Computed effective hole mass, elastic constant C33 and bulk modulus for a set of crystals that contain selenium

This entry collects effective hole mass, elastic constant C33 and bulk modulus for 10 crystals that contain selenium. The values come from PBEsol calculations carried out in VASP 6.6.1.

\begin{tabular}{lrrrr}
\hline
crystal & structure & hole mass (mₑ) & C33 (GPa) & bulk modulus (GPa) \\
\hline
Al2Se3 & R-3c & 0.50 & 144.8 & 81 \\
CdSe & wurtzite & 0.17 & 82.6 & 52 \\
Zn2BeSeS2 & I-4m2 & 0.37 & 115.2 & 79 \\
Mg2Zn3SeS4 & R3m & 0.42 & 114.1 & 67 \\
Na3PSe4 & P-42\_1c & 0.73 & 37.5 & 23 \\
LiSe3I & P6\_3 & 1.58 & 23.2 & 6 \\
GaCuSiSe4 & I-4 & 0.34 & 66.9 & 44 \\
AlCdSbSe & R3m & 0.15 & 95.8 & 52 \\
In2CdSe4 & I-4 & 0.22 & 43.1 & 29 \\
ZnAlInSe4 & I-4 & 0.31 & 56.0 & 39 \\
\hline
\end{tabular}

The bulk modulus and the elastic constant C33 tend to go up and down together across the table. Al2Se3 has the highest bulk modulus in the table, at 81 GPa, while LiSe3I has the lowest, at 6 GPa.